**Calculated distance to the site's neighbours, change in volume per atom and density of states near the Fermi level for point defects in crystals that contain niobium**

Below are distance to the site's neighbours, change in volume per atom and density of states near the Fermi level of 14 point defects in crystals that contain niobium. We calculated them with VASP at the PBE+D3(BJ) level.

```
crystal     crystal structure                      defect  mean distance to neighbours (Å)  change in volume (%)  DOS within 0.4 eV of the Fermi level (states/eV per atom)
TaNb3Se4S4               P3m1                       25% N                             2.08                  -4.1                                                       0.56
NbMoSe2S2               P-6m2                      25% Cl                             2.54                  -1.2                                                       0.61
NbW2MoSe8                P3m1   N-doped, cell of 36 atoms                             2.01                  -0.9                                                       0.27
ScNbSe2S2                P3m1  As-doped, cell of 24 atoms                             2.62                  -0.6                                                       0.58
NbSn2S6                 P-3m1                      25% In                             2.59                  -0.6                                                       0.38
NbMo3Se4S4               P3m1  Br-doped, cell of 36 atoms                             2.60                  -0.4                                                       0.31
NbWS4                   P-6m2  Mo-doped, cell of 24 atoms                             2.42                  -0.1                                                       0.36
NbMoSeS3                 P3m1   P-doped, cell of 24 atoms                             2.43                   0.0                                                       0.39
NbTe2                    C2/m  Ta-doped, cell of 27 atoms                             2.83                   0.1                                                       0.41
NbMoSe4                 P-6m2  Sb-doped, cell of 24 atoms                             2.92                   0.3                                                       0.38
NbWSeS3                  P3m1                    16.7% Br                             2.66                   1.0                                                       0.52
TaNbW2Se8                Pmm2  Bi-doped, cell of 24 atoms                             3.02                   1.1                                                       0.32
NbSnSeS3                 P3m1                    16.7% Cl                             2.62                   1.7                                                       0.38
NbInTe2Se2               P2/m                     12.5% I                             3.05                   2.6                                                       0.40
```

We see no clear pattern between change in volume per atom and density of states near the Fermi level in this set. The mean density of states near the Fermi level is 0.45 states/eV per atom for the 9 crystals that contain sulfur. It is 0.36 states/eV per atom for all other entries. NbMoSe2S2 with 25% Cl has the highest density of states near the Fermi level here (0.61 states/eV per atom). N-doped NbW2MoSe8 has the lowest (0.27 states/eV per atom).